For 13 films with (010) faces, the minimum direct gap, ionisation energy and electron affinity listed here were calculated with PBE+D3, using SIESTA. Prior to the calculations, PBE was used to relax the crystal structures.

```
crystal,crystal structure,film,minimum direct gap (eV),ionisation energy (eV),electron affinity (eV)
Cs2BrCl(010),C2/m,10.2 Å,4.2,4.983,0.803
Mg4CdO5(010),Immm,6.6 Å,2.2,4.864,2.678
GaAlN2(010),Cm,7.9 Å,2.1,5.621,3.474
AlInO3(010),Cc,9.2 Å,2.0,6.509,4.515
AlGaInAs3(010),Cm,4.2 Å,1.9,5.258,3.400
ZnCdHgS3(010),Cm,6.1 Å,1.8,5.665,3.838
Ca2PbO4(010),Pbam,5.0 Å,1.8,4.760,3.065
Zn2Cd3TeSe4(010),Cm,6.5 Å,1.8,5.492,3.721
GaAlP2(010),Pmc2_1,20.2 Å,1.7,5.329,3.955
AlGa3S6(010),Cm,3.7 Å,1.4,5.456,4.071
Cd3TeSeS(010),Imm2,8.8 Å,1.3,5.429,4.097
Al2AsP(010),Cm,6.0 Å,0.3,5.269,4.946
Au2S3(010),Fdd2,10.8 Å,0.2,5.124,4.906
```

Crystals with a larger electron affinity mostly have a smaller minimum direct gap. An exception appears with AlInO3(010) and ZnCdHgS3(010). Although AlInO3(010) has the larger electron affinity (4.515 eV against 3.838 eV), its minimum direct gap of 2.0 eV is larger than the 1.8 eV of ZnCdHgS3(010). Another counterexample involves GaAlN2(010) and Ca2PbO4(010). The electron affinity of GaAlN2(010) is larger, at 3.474 eV against 3.065 eV for Ca2PbO4(010), whereas its minimum direct gap, 2.1 eV, is larger than that of Ca2PbO4(010), 1.8 eV. Between Au2S3(010) and Cs2BrCl(010) lies the full spread in minimum direct gap, from 0.2 eV to 4.2 eV.